### Crystals that contain lead: band gap, formation energy and volume per atom

Calculations with PBEsol in the unnamed plane-wave code supplied the band gap, formation energy and volume per atom for the 15 crystals that contain lead listed here. Mean atomic masses follow from the chemical formulas and are therefore not computed quantities.

| crystal | structure | band gap (eV) | formation energy (eV/atom) | volume per atom (Å³) | mean atomic mass (u) |
|---|---|---|---|---|---|
| BaPbIClF2 | Pm | 3.34 | −2.42 | 24.4 | 90.8 |
| BaZr2PbO6 | Fm-3m | 2.93 | −2.93 | 14.4 | 62.3 |
| SrHfTiPbO6 | I-4 | 2.55 | −2.90 | 12.8 | 61.7 |
| La2ZrPbO6 | R-3 | 2.39 | −2.93 | 16.1 | 67.2 |
| BaTi2PbO6 | R3m | 2.33 | −2.80 | 12.5 | 53.6 |
| ZnPbO2 | P2_1/m | 1.66 | −1.15 | 16.5 | 76.1 |
| Cs2GePbI2Br4 | I4/mmm | 0.72 | −1.25 | 39.0 | 111.9 |
| Tl2Pb3O5F2 | I4/mmm | 0.19 | −1.06 | 16.7 | 95.7 |
| Ag4PbP10 | R3m | 0.00 | −0.04 | 20.5 | 63.2 |
| CuPbTe2 | P4/mmm | 0.00 | 0.10 | 26.9 | 131.5 |
| SnPb4Se5 | R-3m | 0.00 | −0.52 | 28.0 | 134.2 |
| La3Pb | Cu3Au type | 0.00 | −0.43 | 31.0 | 156.0 |
| YPt2PbP | P4/nmm | 0.00 | −0.65 | 19.9 | 143.4 |
| SiGe2Pb | Pmn2_1 | 0.00 | 0.19 | 25.8 | 95.1 |
| Si7Pb | Pm | 0.00 | 0.18 | 21.9 | 50.5 |

As a rule, though not without exceptions, the formation energy falls as the band gap rises. The tendency does not hold everywhere. For BaPbIClF2, the band gap is 3.34 eV, above the 2.39 eV of La2ZrPbO6, but the formation energy of BaPbIClF2, −2.42 eV/atom, is higher than that of La2ZrPbO6, −2.93 eV/atom. Those 3 crystals that contain barium average 2.87 eV in band gap, while the remaining ones average 0.63 eV.

Measured band gaps are usually larger than those obtained with PBEsol.